Computed transverse speed of sound, minimum optical phonon frequency, maximum zone-centre phonon frequency without LO shift and elastic constant C12 for a set of crystals that contain indium

The table lists the transverse speed of sound, minimum optical phonon frequency, maximum zone-centre phonon frequency without LO shift and elastic constant C12 of 9 crystals that contain indium. We calculate all values with PET-OMAD-S in UPET 0.3.1.

| crystal | structure | transverse speed of sound (km/s) | min. optical phonon at Γ (cm⁻¹) | max. phonon at Γ, no LO shift (cm⁻¹) | C12 (GPa) |
|---|---|---|---|---|---|
| AlIn6N7 | I-4m2 | 2.9 | 59.87 | 623.68 | 68 |
| ScInCu2 | Heusler | 2.5 | 118.56 | 233.85 | 86 |
| In2CS | R3m | 2.4 | 65.51 | 523.64 | 53 |
| InBAsN | R3m | 3.2 | 106.75 | 950.41 | 67 |
| LiInS2 | I-42d | 2.1 | 82.32 | 375.84 | 29 |
| GaInSb2 | R-3m | 1.5 | 62.40 | 121.45 | 36 |
| In6Sb5P | P-3m1 | 1.6 | 31.21 | 164.06 | 34 |
| AlIn4BP6 | P3m1 | 2.6 | 35.69 | 668.77 | 58 |
| Zr4AlInN2 | P-6m2 | 3.5 | 66.81 | 531.69 | 78 |

The elastic constant C12 ranges from 29 GPa for LiInS2 to 86 GPa for ScInCu2. The transverse speed of sound and the elastic constant C12 follow a common trend: where the transverse speed of sound is higher, the elastic constant C12 is usually higher too. The trend does not hold for InBAsN and ScInCu2. Although the transverse speed of sound of InBAsN is higher (3.2 km/s against 2.5 km/s), its elastic constant C12 is lower (67 GPa against 86 GPa). The trend also fails for LiInS2 relative to GaInSb2. For LiInS2 we obtain a transverse speed of sound of 2.1 km/s and an elastic constant C12 of 29 GPa, and for GaInSb2 the values are 1.5 km/s and 36 GPa. Thus LiInS2 has the higher transverse speed of sound but the lower elastic constant C12. The 3 crystals that contain nitrogen have a mean elastic constant C12 of 71 GPa, and the remaining ones a mean elastic constant C12 of 49 GPa.